For 6 crystals of space group C2/c, the volume per atom, band gap and density were computed with PBE+D3(BJ), using CP2K. The results are given in the table. Keep in mind that the mean atomic mass is taken from the formula and is not an outcome of the calculations.

<table>
<tr><th>crystal</th><th>volume per atom (Å³)</th><th>band gap (eV)</th><th>density (g/cm³)</th><th>mean atomic mass (u)</th></tr>
<tr><td>InCuO</td><td>18.456</td><td>0.0</td><td>5.8</td><td>65</td></tr>
<tr><td>Sb2Te3</td><td>30.662</td><td>0.0</td><td>6.8</td><td>125</td></tr>
<tr><td>SnO2</td><td>15.482</td><td>0.4</td><td>5.4</td><td>50</td></tr>
<tr><td>GeSe2</td><td>28.316</td><td>0.8</td><td>4.5</td><td>77</td></tr>
<tr><td>CsGaS2</td><td>31.389</td><td>3.1</td><td>3.5</td><td>67</td></tr>
<tr><td>CsLuC2O6</td><td>15.426</td><td>4.4</td><td>4.6</td><td>43</td></tr>
</table>

The band gap and the density tend to move in opposite directions here: a larger band gap usually comes with a lower density. The trend does not hold for CsLuC2O6 and GeSe2. The band gap is 4.4 eV for CsLuC2O6 and 0.8 eV for GeSe2, while the density is 4.6 g/cm³ and 4.5 g/cm³ respectively, so the density of CsLuC2O6 is higher. The density is highest for Sb2Te3 (6.8 g/cm³) and lowest for CsGaS2 (3.5 g/cm³).